**Sheets that contain zinc: calculated electron affinity and band gap**

Using GPAW with PBE, I calculated the electron affinity and band gap of 9 sheets that contain zinc, as listed below.

```
crystal       electron affinity (eV)  band gap (eV)
ZnH2O2                          1.64            2.3
ZnSiCl6                         3.54            3.8
Zn3GeTeSe2S                     3.65            1.3
ZnCd2Cl6                        3.95            4.0
ZnSiBr6                         4.50            2.3
ZnGa2Se4                        4.51            0.3
ZnSe                            4.81            0.2
ZnHgCl4                         4.90            2.6
Zn3SiGe2Cl18                    5.01            2.4
```

Plotting the band gap against the electron affinity for these crystals gave no clear pattern. The smallest band gap belonged to ZnSe (0.2 eV) and the largest band gap to ZnCd2Cl6 (4.0 eV). With almost equal electron affinity, 4.81 eV for ZnSe and 4.90 eV for ZnHgCl4, the two still differed clearly in band gap, 0.2 eV against 2.6 eV. Taking only the 3 crystals that contain selenium, I got a mean band gap of 0.6 eV. The others gave a mean of 2.9 eV.